### Results for crystals that contain aluminium: density and effective hole mass

All values in the table were calculated with PBEsol using VASP. They cover the density and effective hole mass of 13 crystals that contain aluminium.

| crystal | density (g/cm³) | hole mass (mₑ) |
|---|---|---|
| Al3BN4 (Cm) | 3.30 | 0.81 |
| AlGaAg2Te4 (I-4) | 5.72 | 0.16 |
| Al3Ga2InAs3P3 (P1) | 4.04 | 0.20 |
| Zn4AlGaAg2Se8 (Amm2) | 5.37 | 0.22 |
| Al6GaAs6N (Cm) | 4.02 | 0.21 |
| Y2Sc2Al3N7 (Cm) | 4.65 | 0.47 |
| Sc3Al3In2N8 (Cm) | 5.37 | 0.62 |
| AlGaAsP (Pmc2_1) | 3.91 | 0.27 |
| Y6AlGaN8 (P3m1) | 5.00 | 0.47 |
| Al5InAs2P4 (P1) | 3.30 | 0.29 |
| InAlN2 (P-3m1) | 5.62 | 0.94 |
| AlGa3In2As5P (Cm) | 5.03 | 0.09 |
| Al3Ga2As3P2 (R3m) | 3.86 | 0.23 |

No systematic dependence of the effective hole mass on the density is apparent. Averaged over the 8 crystals that contain gallium, the effective hole mass is 0.23 mₑ, against 0.63 mₑ for the rest.